The following table holds calculated values of the mean nearest-neighbour distance and surface energy for 13 films that contain sulfur. The calculations were done with PET-OMAD-S in UPET.

| crystal | crystal structure | film | mean nearest-neighbour distance (Å) | surface energy (J/m²) |
|---|---|---|---|---|
| RbKS3(100) | Cmc2_1 | 11.0 Å | 2.515 | 0.257 |
| Pb3SeS2(110) | I4/mmm | 9.1 Å | 2.891 | 0.290 |
| Mg2Zn2Te3S(010) | Cm | 6.4 Å | 2.481 | 0.331 |
| Zn3Se2S(10-10) | P6_3mc | 10.3 Å | 2.341 | 0.363 |
| Cu2SiS3(110) | Cmc2_1 | 16.3 Å | 2.158 | 0.386 |
| PbS(110) | rock salt | 12.5 Å | 2.762 | 0.390 |
| MgZn2CdS4(11-20) | R3m | 3.9 Å | 2.287 | 0.393 |
| MgCdS2(11-20) | P3m1 | 4.1 Å | 2.397 | 0.430 |
| Cu2SnS3(010) | Cc | 17.1 Å | 2.279 | 0.444 |
| ZnS(10-10) | wurtzite | 13.3 Å | 2.278 | 0.464 |
| Pb4Te2SeS(010) | C2/m | 6.6 Å | 2.926 | 0.552 |
| Pb5Se2S3(11-20) | R-3m | 6.3 Å | 2.769 | 0.624 |
| NaBiS2(100) | Fdd2 | 6.1 Å | 2.636 | 0.687 |

No clear relation between the mean nearest-neighbour distance and the surface energy can be seen in this table. The largest mean nearest-neighbour distance in the table is found for Pb4Te2SeS(010) (2.926 Å), and the smallest for Cu2SiS3(110) (2.158 Å). PbS(110) and Pb5Se2S3(11-20) have nearly the same mean nearest-neighbour distance (2.762 Å and 2.769 Å), but clearly different surface energies: 0.390 J/m² and 0.624 J/m².